This table holds calculated values of the band gap and electron affinity for 10 single layers. The calculations were done in VASP at the HSEsol level. The crystal structures were not relaxed with the same method. That step had already been done with PBEsol.

```
crystal    band gap (eV)  electron affinity (eV)
Si5C3              1.991                    3.18
Ga2SeS             3.062                    3.52
PbCl2              3.909                    4.04
Bi4Sb2Te9          1.151                    4.35
PtS2               2.614                    4.40
ZnHgBr4            3.069                    4.51
Hf4Se3S5           1.345                    5.06
Ti3SnS8            0.422                    6.11
Hf3SnS8            0.839                    6.26
Zr3SnS8            0.769                    6.34
```

There is a general tendency for the electron affinity to be smaller in crystals whose band gap is larger. An exception appears with ZnHgBr4 and Si5C3. The electron affinity of ZnHgBr4 is larger (4.51 eV, against 3.18 eV for Si5C3), even though ZnHgBr4 has the larger band gap (3.069 eV, against 1.991 eV). For the 3 crystals that contain tin, the mean electron affinity comes to 6.24 eV. The remaining crystals average 4.15 eV. The electron affinity ranges from 3.18 eV for Si5C3 up to 6.34 eV for Zr3SnS8.